This section reports the distance to the site's neighbours, change in volume per atom and substitution energy of 9 lead-doped crystals. The values were calculated with UPET 0.3.1, using PET-OMat-S.

```
crystal     crystal structure                      defect  mean distance to neighbours (Å)  change in volume (%)  substitution energy (eV)
Al2O3                    R-3c  Pb-doped, cell of 40 atoms                             2.26                  4.77                       8.5
Li2O             antifluorite  Pb-doped, cell of 24 atoms                             2.37                 18.26                       6.5
BaCaTi2O6                Amm2  Pb-doped, cell of 40 atoms                             2.87                 −0.50                       3.8
LiGeB4                   Pmmm  Pb-doped, cell of 24 atoms                             2.76                 10.48                       2.7
AlRu                CsCl type  Pb-doped, cell of 32 atoms                             2.82                  2.68                       2.4
Ga2In5P7                 Imm2  Pb-doped, cell of 28 atoms                             2.69                  1.37                       1.3
MgSi                      P-1  Pb-doped, cell of 36 atoms                             3.02                  2.15                       1.0
Mg2ZnAuSn2                R3m  Pb-doped, cell of 24 atoms                             2.91                  3.82                       0.8
InCuTe2                 I-42d  Pb-doped, cell of 32 atoms                             3.05                  1.25                       0.7
```

The substitution energies range from 0.7 eV for Pb-doped InCuTe2 to 8.5 eV for Pb-doped Al2O3. In general, the substitution energy is lower where the distance to the site's neighbours is larger. Compare Pb-doped BaCaTi2O6 and Pb-doped Ga2In5P7: the distance to the site's neighbours is larger for Pb-doped BaCaTi2O6 (2.87 Å against 2.69 Å), whereas the substitution energy of Pb-doped BaCaTi2O6 is higher (3.8 eV against 1.3 eV). This does not follow the tendency. Energies are given for neutral defects, with the pure elements as reference for the exchanged atoms.